We ran r2SCAN calculations in VASP for 14 crystals of space group P-6m2 that contain carbon. The table shows the resulting mean nearest-neighbour distance and density.

| crystal | mean nearest-neighbour distance (Å) | density (g/cm³) |
|---|---|---|
| SrAgCO3F | 1.800 | 4.31 |
| NaLiB2C2 | 1.899 | 2.46 |
| Ge2SnC | 2.169 | 5.87 |
| Ti6AlSiC4 | 2.219 | 4.37 |
| Ti6CrAlC4 | 2.233 | 4.53 |
| Ti2TaSiC2 | 2.233 | 7.41 |
| Ti2NbSiC2 | 2.236 | 5.41 |
| TaNb5C6 | 2.270 | 8.57 |
| Ti4AlGeC2 | 2.288 | 4.81 |
| Zr3CN2 | 2.288 | 6.99 |
| TiNbAlC | 2.317 | 5.27 |
| ZrAlWC | 2.359 | 8.71 |
| Hf3TiAl2C2 | 2.398 | 8.65 |
| Ba2Au2CS | 2.714 | 8.26 |

In density, NaLiB2C2 sits at the bottom with 2.46 g/cm³. ZrAlWC sits at the top with 8.71 g/cm³. The density and the mean nearest-neighbour distance mostly go together: a higher density usually means a larger mean nearest-neighbour distance. Compare Ti2TaSiC2 and Ti4AlGeC2. Ti2TaSiC2 has a higher density (7.41 g/cm³, against 4.81 g/cm³ for Ti4AlGeC2), but a smaller mean nearest-neighbour distance (2.233 Å, against 2.288 Å). SrAgCO3F and Ti6AlSiC4 match closely in density, at 4.31 g/cm³ and 4.37 g/cm³. In mean nearest-neighbour distance they differ clearly, at 1.800 Å and 2.219 Å.